For 9 crystals that contain oxygen I calculated the minimum direct gaps with PBE+SOC, using GPAW, and the following table sets out the results. The crystal structures had been relaxed beforehand with a different method, PBE. Unlike the other values, the mean atomic mass follows from the chemical formula and not from the calculations.

| crystal | minimum direct gap (eV) | mean atomic mass (u) |
|---|---|---|
| HfO2 (P4_2/mnm) | 3.9 | 70.16 |
| HfO2 (I4_1/amd) | 4.6 | 70.16 |
| La2O3 (P-3m1) | 3.9 | 65.16 |
| SnO2 (Fd-3m) | 1.4 | 50.24 |
| Na2TaNbO6 (R-3) | 2.2 | 41.58 |
| GeO2 (Fd-3m) | 2.5 | 34.88 |
| TiO2 (I4_1/amd) | 2.4 | 26.62 |
| TiO2 (P4_2/mnm) | 1.9 | 26.62 |
| SiO2 (Fd-3m) | 5.4 | 20.03 |

I find the largest minimum direct gap for SiO2, at 5.4 eV, and the smallest for SnO2, at 1.4 eV. I can make out no clear relation between minimum direct gap and mean atomic mass in this table. Consider SiO2 5.4 eV, GeO2 2.5 eV, SnO2 1.4 eV. Each step replaces an element by the next one down the same group, and each step lowers the minimum direct gap.